Below are band gap, mean nearest-neighbour distance and longitudinal speed of sound for 7 crystals that contain bromine. The values were computed with r2SCAN+D4, using the unnamed code. Mean atomic masses are taken from the formulas, not from the calculations.

| crystal | mean atomic mass (u) | band gap (eV) | mean nearest-neighbour distance (Å) | longitudinal speed of sound (km/s) |
|---|---|---|---|---|
| CuBr (zinc blende) | 71.7 | 0.934 | 2.437 | 3.531 |
| Cu3AgBr4 (P-43m) | 77.3 | 0.845 | 2.476 | 3.164 |
| CuAgBr2 (P-4m2) | 82.8 | 0.758 | 2.504 | 2.877 |
| CuAg3Br4 (P-43m) | 88.3 | 0.907 | 2.534 | 2.759 |
| AgBr (zinc blende) | 93.9 | 1.515 | 2.690 | 2.638 |
| K4Br3Cl (Im-3m) | 53.9 | 5.014 | 3.387 | 3.438 |
| Rb4Br3Cl (Im-3m) | 77.1 | 5.040 | 3.521 | 2.958 |

Of the crystals listed, CuBr has the highest longitudinal speed of sound and AgBr the lowest. In most cases, the higher the mean atomic mass, the lower the longitudinal speed of sound. CuBr and K4Br3Cl depart from this. The mean atomic mass of CuBr is higher (71.7 u against 53.9 u), but its longitudinal speed of sound is higher (3.531 km/s against 3.438 km/s). Mean longitudinal speed of sound: 2.859 km/s for the 4 crystals that contain silver, 3.309 km/s for the rest.